For 16 crystals of space group P3m1, the elastic constant C33, maximum zone-centre phonon frequency without LO shift, estimated Vickers hardness and elastic constant C12 given below were calculated with PBEsol using VASP 6.6.1.

| crystal | C33 (GPa) | max. phonon at Γ, no LO shift (cm⁻¹) | estimated Vickers hardness (GPa) | C12 (GPa) |
|---|---|---|---|---|
| AlGa2PN2 | 293.9 | 704.0 | 10 | 82.8 |
| AlGa2As2N | 193.2 | 549.4 | 6 | 70.0 |
| Si11Sn | 195.5 | 489.6 | 8 | 62.1 |
| GaAlP2 | 180.8 | 436.3 | 7 | 57.2 |
| AlInAs2 | 128.2 | 342.1 | 5 | 45.3 |
| Ga5InAs6 | 143.3 | 269.8 | 6 | 43.4 |
| Ga3As2P | 153.4 | 353.6 | 7 | 43.2 |
| GaIn5SbP5 | 128.7 | 340.9 | 4 | 43.2 |
| Al6Sb3As2P | 126.1 | 420.7 | 5 | 40.3 |
| In6Sb2AsP3 | 102.4 | 309.7 | 4 | 39.9 |
| Ga3InSb2As2 | 119.4 | 246.5 | 5 | 38.8 |
| In4Sb2AsP | 98.2 | 298.2 | 3 | 38.4 |
| AlIn2Sb2P | 100.5 | 316.6 | 3 | 35.5 |
| SiGe2Sn3 | 104.3 | 321.8 | 4 | 33.9 |
| In6Sb3As2P | 93.4 | 295.2 | 4 | 33.0 |
| GaIn2Sb3 | 86.4 | 202.9 | 3 | 29.8 |

Among these crystals, GaIn2Sb3 has the lowest elastic constant C12, 29.8 GPa, while that of AlGa2PN2 is highest, 82.8 GPa. The elastic constant C33 and the elastic constant C12 tend to rise together: a higher elastic constant C33 usually means a higher elastic constant C12. Ga3As2P and AlInAs2 go against this tendency: Ga3As2P has the higher elastic constant C33 (153.4 GPa against 128.2 GPa), yet its elastic constant C12, 43.2 GPa, is lower than that of AlInAs2, 45.3 GPa. A second case of this kind involves SiGe2Sn3 and In4Sb2AsP. Here SiGe2Sn3 has the higher elastic constant C33 (104.3 GPa versus 98.2 GPa), and still the elastic constant C12 of SiGe2Sn3, 33.9 GPa, is lower than that of In4Sb2AsP, 38.4 GPa. A mean elastic constant C12 of 37.4 GPa holds for the 8 crystals that contain antimony, against 54.7 GPa for the rest.